Density and band gap across a set of crystals of space group R3m that contain sulfur

Below are the density and band gap of 11 crystals of space group R3m that contain sulfur. All values come from calculations with PBEsol in VASP 6.6.1.

```
crystal,density (g/cm³),band gap (eV)
Zn2BeS3,3.72,2.783
MgPbS2,4.43,1.165
MgCd3Se2S2,4.67,0.816
ZnCd3TeS3,5.11,0.724
Pb5Te2SeS2,7.57,0.670
Zn3BeTeS3,4.44,0.447
AlW3MoS8,6.85,0.000
InCdSbS,5.31,0.000
Sn4Te3SeS4,5.44,0.000
Zn2Hg3Se2S3,6.77,0.000
Hg4Te2SeS,7.87,0.000
```

Where the density is higher, the band gap is usually smaller. The tendency does not hold for Pb5Te2SeS2 and InCdSbS. Of the two, Pb5Te2SeS2 has the higher density (7.57 g/cm³ against 5.31 g/cm³), while its band gap is larger: 0.670 eV against 0.000 eV.